The table below gives the distance to the site's neighbours and change in volume per atom of 11 tin-doped crystals that contain arsenic, which I calculated with MACE-MPA-0 in MACE.

| crystal | crystal structure | defect | mean distance to neighbours (Å) | change in volume (%) |
|---|---|---|---|---|
| AlIn2As3 | P3m1 | Sn-doped, cell of 24 atoms | 2.74 | 2.5 |
| Ga4AsP3 | R3m | Sn-doped, cell of 32 atoms | 2.56 | 2.3 |
| AlAs | zinc blende | Sn-doped, cell of 32 atoms | 2.66 | 1.8 |
| Al5As2P3 | R3m | Sn-doped, cell of 30 atoms | 2.64 | 1.7 |
| Al2AsP | P3m1 | Sn-doped, cell of 36 atoms | 2.66 | 1.2 |
| Al3GaB2As6 | Cm | Sn-doped, cell of 36 atoms | 2.59 | 1.0 |
| Al5As3P2 | I-4m2 | Sn-doped, cell of 30 atoms | 2.62 | 0.6 |
| In2AsP | R3m | Sn-doped, cell of 28 atoms | 2.68 | 0.5 |
| Al4GaSb2As3 | R3m | Sn-doped, cell of 30 atoms | 2.65 | 0.4 |
| AlIn2SbAs2 | P3m1 | Sn-doped, −1.6% biaxial strain in the (0001) plane, cell of 24 atoms | 2.76 | 0.2 |
| Al2GaIn2As5 | R3m | Sn-doped, cell of 30 atoms | 2.64 | -0.2 |

In this set, knowing the distance to the site's neighbours of a crystal tells little about its change in volume per atom. Taking only the 4 crystals that contain indium, the mean distance to the site's neighbours is 2.71 Å, compared with 2.63 Å for all other entries.